The table lists the mean nearest-neighbour distance and lattice parameter b of 11 crystals of space group Pm that contain tellurium, calculated with rev-vdW-DF2 in Quantum ESPRESSO.

| crystal | mean nearest-neighbour distance (Å) | b (Å) |
|---|---|---|
| ReMo3Te4S4 | 2.5343 | 3.2922 |
| WMo3Te7S | 2.6964 | 3.4657 |
| HfSnTe2Se2 | 2.7503 | 3.8382 |
| Ge4TeSeS2 | 2.5254 | 3.8726 |
| Ge4TeSe2S | 2.5584 | 3.9160 |
| Ge3PbTeSe2S | 2.5893 | 4.0376 |
| GeSnTeSe | 2.7326 | 4.1684 |
| Sn4TeSe2S | 2.7624 | 4.2127 |
| Pb4Bi4Te5Se5 | 3.0368 | 4.3748 |
| Pb4TeSe2S | 2.9648 | 4.3854 |
| Bi3SbTe6 | 3.0865 | 4.3960 |

Among these crystals, the lattice parameter b of Bi3SbTe6 is largest, at 4.3960 Å. That of ReMo3Te4S4 is smallest, at 3.2922 Å. A larger lattice parameter b mostly goes with a larger mean nearest-neighbour distance. Compared with HfSnTe2Se2, Ge3PbTeSe2S has a larger lattice parameter b, 4.0376 Å against 3.8382 Å, and nevertheless a smaller mean nearest-neighbour distance, 2.5893 Å against 2.7503 Å. Averaged over the 8 crystals that contain selenium, the lattice parameter b is 4.1007 Å. The remaining crystals average 3.7180 Å.